The table below lists the longitudinal speed of sound and Debye temperature of 10 crystals of three elements, all calculated with SevenNet-l3i5 in SevenNet.

```
crystal           longitudinal speed of sound (km/s)  elastic Debye temperature (K)
Hf2MnAs2 (Cm)                                    3.5                            233
ZrHfSe4 (P2_1/m)                                 3.8                            225
MnZn2Cu (P4/mmm)                                 4.4                            288
SrSnF4 (R-3m)                                    4.7                            311
ZrHfO4 (P2_1/m)                                  4.9                            330
Ta2BP (R-3m)                                     4.9                            334
Al7Ni5Pt2 (P2/m)                                 5.1                            279
VAl2Ge (P4/mmm)                                  5.4                            290
Al4AsP3 (Amm2)                                   7.1                            454
TiVC2 (Imma)                                     9.3                            847
```

The Debye temperature and the longitudinal speed of sound go roughly hand in hand: a higher Debye temperature usually comes with a higher longitudinal speed of sound. SrSnF4 and Al7Ni5Pt2 go against this trend. SrSnF4 has the higher Debye temperature of the two (311 K against 279 K), yet its longitudinal speed of sound, 4.7 km/s, is lower than that of Al7Ni5Pt2, 5.1 km/s. The mean longitudinal speed of sound is 4.1 km/s for the 3 crystals that contain hafnium and 5.8 km/s for all other crystals in the table.